# Table of elastic constant C44 and bulk modulus: crystals that contain antimony

The table below lists the elastic constant C44 and bulk modulus of 7 crystals that contain antimony. I calculated all values with SevenNet-0 in SevenNet.

| crystal | structure | C44 (GPa) | bulk modulus (GPa) |
|---|---|---|---|
| Ba4Sb3 | I-43d | 7.93 | 23.6 |
| In2SbP | P-4m2 | 13.98 | 41.4 |
| AlIn2Sb2As | P3m1 | 12.97 | 42.4 |
| Ga2SbP | P-4m2 | 21.47 | 53.7 |
| Al2SbAs | P3m1 | 21.76 | 55.8 |
| In2SbP | P4/mmm | 18.73 | 61.6 |
| LiYRhSb | F-43m | 41.33 | 110.5 |

In most cases, the crystal with the higher elastic constant C44 also has the higher bulk modulus. I note an exception in In2SbP (P-4m2) and AlIn2Sb2As: In2SbP (P-4m2) has the higher elastic constant C44 (13.98 GPa, against 12.97 GPa for AlIn2Sb2As), while its bulk modulus of 41.4 GPa is lower than the 42.4 GPa of AlIn2Sb2As. In this table LiYRhSb has the highest elastic constant C44, 41.33 GPa, and Ba4Sb3 the lowest, 7.93 GPa.